Density and volume per atom across a set of crystals of space group P6_3/mmc

For 9 crystals of space group P6_3/mmc, we collect here the density and volume per atom as calculated with PBE using the unnamed plane-wave code. Unlike the other columns, the mean atomic mass comes from the formula alone rather than from the calculations.

```
crystal  density (g/cm³)  mean atomic mass (u)  volume per atom (Å³)
TiO3                4.80                 23.97                   8.3
PtH2                9.48                 65.70                  11.5
Ru2AlC              8.21                 60.28                  12.2
BaPdF3              5.66                 60.15                  17.6
CoSn                7.01                 88.82                  21.0
RbIr3               9.36                165.53                  29.4
InTe3               6.85                124.40                  30.2
Cs2Cd               2.68                126.08                  78.2
Rb                  1.55                 85.47                  91.5
```

The volume per atom and the mean atomic mass tend to rise together, with a larger volume per atom generally accompanied by a higher mean atomic mass. Rb does not fit this tendency: its volume per atom is larger than that of RbIr3 (91.5 Å³ against 29.4 Å³), yet its mean atomic mass is lower (85.47 u against 165.53 u). The largest volume per atom in the table belongs to Rb (91.5 Å³), and the smallest to TiO3 (8.3 Å³).